## Computed ionisation energy, electron affinity and band gap for films that contain oxygen

The values below are calculated with PBE0@PBE in GPAW and cover the ionisation energy, electron affinity and band gap of 15 films that contain oxygen. A relaxation with r2SCAN provides the crystal structures used here.

| crystal | crystal structure | film | ionisation energy (eV) | electron affinity (eV) | band gap (eV) |
|---|---|---|---|---|---|
| CsClO4(001) | F-43m | 12.1 Å | 8.746 | 0.676 | 8.1 |
| CaSO4(100) | Cmcm | 3.5 Å | 8.847 | 1.242 | 7.6 |
| KClO3(010) | P2_1/m | 8.4 Å | 8.092 | 0.635 | 7.5 |
| SiGeO4(100) | Cmmm | 6.1 Å | 9.969 | 3.917 | 6.1 |
| BaZrO3(100) | I4/mcm | 6.0 Å | 6.275 | 0.716 | 5.6 |
| GeO2(0001) | P3_221 | 7.6 Å | 9.977 | 4.567 | 5.4 |
| Sr2HfSnO6(100) | I4/m | 5.7 Å | 7.000 | 1.737 | 5.3 |
| NaNbO3(11-20) | R3c | 11.0 Å | 8.048 | 2.854 | 5.2 |
| NaIO4(001) | I4_1/a | 11.7 Å | 9.939 | 4.866 | 5.1 |
| La2SO2(10-11) | P-3m1 | 9.3 Å | 5.855 | 0.855 | 5.0 |
| SiO2(001) | C2/c | 10.3 Å | 8.459 | 3.722 | 4.7 |
| AgReO4(001) | I4_1/a | 5.8 Å | 8.845 | 4.346 | 4.5 |
| MgO(110) | rock salt | 10.4 Å | 6.372 | 1.925 | 4.4 |
| MgSb2O6(100) | P4_2/mnm | 9.5 Å | 9.942 | 5.715 | 4.2 |
| In2O3(010) | Pbcn | 11.0 Å | 8.050 | 5.720 | 2.3 |

In most cases, the crystal with the larger band gap has the smaller electron affinity. SiGeO4(100) departs from this trend: its band gap is larger than that of La2SO2(10-11) (6.1 eV against 5.0 eV), yet its electron affinity is larger (3.917 eV against 0.855 eV). Close agreement in band gap, 5.1 eV for NaIO4(001) and 5.0 eV for La2SO2(10-11), comes with a clear difference in electron affinity, 4.866 eV and 0.855 eV. The band gap ranges from 2.3 eV for In2O3(010) to 8.1 eV for CsClO4(001).